Volume per atom and density computed for crystals of three elements

Values of volume per atom and density for 11 crystals of three elements follow. They were calculated with PBEsol in VASP 6.6.1. The mean atomic mass requires no calculation, only the formula.

| crystal | structure | volume per atom (Å³) | mean atomic mass (u) | density (g/cm³) |
|---|---|---|---|---|
| AlGaO3 | R32 | 9.14 | 28.94 | 5.3 |
| CdSiN2 | P-4m2 | 11.76 | 42.13 | 5.9 |
| LaNiC2 | Amm2 | 13.48 | 55.41 | 6.8 |
| MgPbO2 | I-42d | 15.98 | 65.88 | 6.8 |
| Rb2BaO2 | P-3m1 | 26.11 | 68.05 | 4.3 |
| YAlRh | Pnma | 18.64 | 72.93 | 6.5 |
| ZnCd2Se3 | P3m1 | 26.27 | 87.85 | 5.6 |
| LiTlSe2 | P-4m2 | 26.59 | 92.32 | 5.8 |
| Sr2Sb3P | P-3m1 | 28.76 | 95.25 | 5.5 |
| PbSnS2 | Pmc2_1 | 24.34 | 97.51 | 6.7 |
| LuPbBr5 | P4/mmm | 27.19 | 111.67 | 6.8 |

The 3 crystals that contain lead have a mean density of 6.8 g/cm³, the others one of 5.7 g/cm³. No clear link between mean atomic mass and density appears in these data.